**Calculated effective electron mass and band gap of single layers**

Using LDA in PySCF 2.15.1, I worked out the effective electron mass and band gap for 7 single layers, and these calculated values make up the table below. The crystal structures had already been relaxed with r2SCAN+D3(BJ) before these calculations were done.

<table>
<tr><th>crystal</th><th>electron mass (mₑ)</th><th>band gap (eV)</th></tr>
<tr><td>Sb2Te3</td><td>0.09</td><td>0.672</td></tr>
<tr><td>Sb4Se3S3</td><td>0.21</td><td>0.912</td></tr>
<tr><td>WTeSe</td><td>0.30</td><td>1.396</td></tr>
<tr><td>WMoSe4</td><td>0.41</td><td>1.509</td></tr>
<tr><td>WSeS</td><td>0.28</td><td>1.750</td></tr>
<tr><td>W2SeS3</td><td>0.26</td><td>1.822</td></tr>
<tr><td>BiI3</td><td>0.42</td><td>2.453</td></tr>
</table>

The effective electron mass is largest for BiI3, at 0.42 mₑ, and smallest for Sb2Te3, at 0.09 mₑ. In most cases a larger effective electron mass goes with a larger band gap. WTeSe goes against this. Its effective electron mass is larger than that of W2SeS3 (0.30 mₑ against 0.26 mₑ), yet its band gap is smaller (1.396 eV against 1.822 eV).